Films that contain arsenic and their calculated ionisation energy and band gap

PBE+D3(BJ) calculations with SIESTA were performed for 6 films that contain arsenic, and the resulting ionisation energy and band gap are given in the table. All calculations were carried out on structures previously relaxed with r2SCAN.

```
crystal          crystal structure   film  ionisation energy (eV)  band gap (eV)
Al2AsP(11-20)                  R3m  7.9 Å                    5.37          1.308
GaAlAs2(11-20)                 R3m  6.1 Å                    5.11          0.365
Ga6Sb2AsP3(100)                 C2  6.1 Å                    5.04          0.507
In3AsP2(11-20)                P3m1  6.4 Å                    5.00          0.661
In5Sb2AsP2(010)                 Cm  8.7 Å                    4.75          1.101
CaAgAs(11-20)             P6_3/mmc  8.8 Å                    3.71          0.373
```

The ionisation energy and the band gap of the listed crystals do not appear to be correlated in any clear way. The ionisation energies range from 3.71 eV for CaAgAs(11-20) to 5.37 eV for Al2AsP(11-20).